Computed density of states near the Fermi level and volume per atom of crystals of two elements

We calculated density of states near the Fermi level and volume per atom for 10 crystals of two elements. The method was HSE12, and the program was the unnamed code. No calculation was needed for the mean atomic mass. The formula gives it.

| crystal | structure | mean atomic mass (u) | DOS within 0.2 eV of the Fermi level (states/eV per atom) | volume per atom (Å³) |
|---|---|---|---|---|
| TeS3 | R-3c | 55.95 | 0.29 | 20.532 |
| NbAs | WC type | 83.91 | 0.13 | 17.171 |
| Mo3Sn | Pm-3n | 101.64 | 0.44 | 16.186 |
| Re3Sn | Pm-3n | 169.34 | 0.78 | 15.787 |
| NbS | NiAs type | 62.48 | 0.47 | 15.205 |
| V3Ge | Pm-3n | 56.36 | 0.68 | 13.068 |
| Pt2B | Pnnm | 133.66 | 0.17 | 12.905 |
| Cu8W | I4/mmm | 76.91 | 0.32 | 12.553 |
| AlCu7 | I4/mmm | 58.98 | 0.19 | 12.228 |
| Rh2B | Pnnm | 72.21 | 0.42 | 11.637 |

In these data, the mean atomic mass does not follow the volume per atom in any clear way. With a volume per atom of 13.068 Å³, V3Ge nearly matches Pt2B at 12.905 Å³. The mean atomic mass is 56.36 u for V3Ge but 133.66 u for Pt2B.